## Computed values for crystals that contain strontium: density and volume per atom

Calculations with LDA in VASP give the density and volume per atom of the 8 crystals that contain strontium listed in the table below. Unlike the other columns, the mean atomic mass is not calculated but follows from the formula alone.

| crystal | density (g/cm³) | mean atomic mass (u) | volume per atom (Å³) |
|---|---|---|---|
| SrCa3 (Cu3Au type) | 2.13 | 52 | 40.6 |
| SrMg (rock salt) | 2.37 | 56 | 39.3 |
| SrMg2 (P6_3/mmc) | 2.53 | 45 | 29.8 |
| BaSr3 (Fm-3m) | 3.35 | 100 | 49.7 |
| SrO (zinc blende) | 4.16 | 52 | 20.7 |
| SrO (rock salt) | 5.26 | 52 | 16.3 |
| SrTiO3 (I4/mcm) | 5.31 | 37 | 11.5 |
| SrCu2As2 (I4/mmm) | 6.75 | 73 | 17.9 |

On the whole, the volume per atom is smaller where the density is higher. This is a tendency, not a strict law. Exceptions exist, and BaSr3 and SrMg provide one. Although BaSr3 has the higher density of the two, 3.35 g/cm³ against 2.37 g/cm³, its volume per atom of 49.7 Å³ is larger than that of SrMg, 39.3 Å³.

Density is the mean atomic mass divided by the volume per atom. For BaSr3 the volume per atom is larger than for SrMg, but the mean atomic mass is also larger, 100 u against 56 u, and by enough to make BaSr3 the denser crystal. Of all the crystals in the table, BaSr3 has the largest volume per atom, 49.7 Å³, and SrTiO3 the smallest, 11.5 Å³. The 3 crystals that contain oxygen have a mean volume per atom of 16.2 Å³, the others one of 35.5 Å³.